### Computed lattice parameter a and minimum optical phonon frequency for crystals of space group R3m that contain arsenic

For 10 crystals of space group R3m that contain arsenic, the lattice parameter a and minimum optical phonon frequency given here were obtained from PBE+D3 calculations carried out with CP2K.

```
crystal	a (Å)	min. optical phonon at Γ (cm⁻¹)
In2SbAs	4.515	34.92
In2AsP	4.275	44.76
Ga2SbAs	4.219	38.70
Al2SbAs	4.205	60.68
Ga3In2As4P	4.138	37.71
Ga2AsP	3.962	76.27
Al2AsP	3.954	89.94
GaBSbAs	3.881	79.94
AlBSbAs	3.874	78.91
GaBAs2	3.714	106.26
```

Of all the crystals in the table, GaBAs2 shows the highest minimum optical phonon frequency (106.26 cm⁻¹) and In2SbAs the lowest (34.92 cm⁻¹). In general, a larger lattice parameter a goes along with a lower minimum optical phonon frequency in this set. The tendency does not hold for every pair. In2AsP has the larger lattice parameter a (4.275 Å against 4.138 Å for Ga3In2As4P), yet its minimum optical phonon frequency of 44.76 cm⁻¹ is higher than that of Ga3In2As4P, at 37.71 cm⁻¹. The minimum optical phonon frequency decreases step by step along the series Al2SbAs 60.68 cm⁻¹, Ga2SbAs 38.70 cm⁻¹, In2SbAs 34.92 cm⁻¹. Calculations of this kind do not show whether all of these crystals can actually be made, and some of them exist only on paper.